We calculated the distance to the site's neighbours and change in volume per atom of 10 point defects in crystals that contain arsenic with PBE, running Quantum ESPRESSO, and the values are set out in the table below.

```
crystal      crystal structure                                                             defect  mean distance to neighbours (Å)  change in volume (%)
GaIn5As4P2                  Cm                                         Al-doped, cell of 24 atoms                            2.468                -2.043
In7As2P5                   R3m                                                             20% Sn                            2.866                 4.538
Ga5As2PN2                   Cm                                                             20% Si                            1.768                -0.760
In4As3P                  P-43m                                         Ge-doped, cell of 32 atoms                            2.633                 0.057
Nb3AsP2                     C2                                                           12.5% Si                            2.606                 0.543
MoAs                    I4_1md                     25% P, +0.5% biaxial strain in the (001) plane                            2.512                -2.052
RuSbAs                  Pmn2_1  Pb-doped, −1% biaxial strain in the (010) plane, cell of 24 atoms                            2.730                 1.174
Al6SbAs5                  P3m1                                                             20% Ge                            2.524                 0.472
Al3In3SbAs5                 Cm                                                           16.7% Zn                            2.510                -0.254
AlAs               zinc blende                                         Mg-doped, cell of 32 atoms                            2.587                 0.941
```

Crystals with a larger change in volume per atom tended to have a larger distance to the site's neighbours as well. This did not hold for Ga5As2PN2 with 20% Si and MoAs with 25% P. The change in volume per atom of Ga5As2PN2 with 20% Si was larger (-0.760 % against -2.052 %), while its distance to the site's neighbours was smaller (1.768 Å against 2.512 Å).

Mg-doped AlAs and Ge-doped In4As3P also ran against the tendency. Mg-doped AlAs had the larger change in volume per atom, 0.941 % against 0.057 %, but its distance to the site's neighbours was smaller, 2.587 Å compared with 2.633 Å. Among the crystals of the table, In7As2P5 with 20% Sn had the largest change in volume per atom, at 4.538 %, and MoAs with 25% P the smallest, at -2.052 %.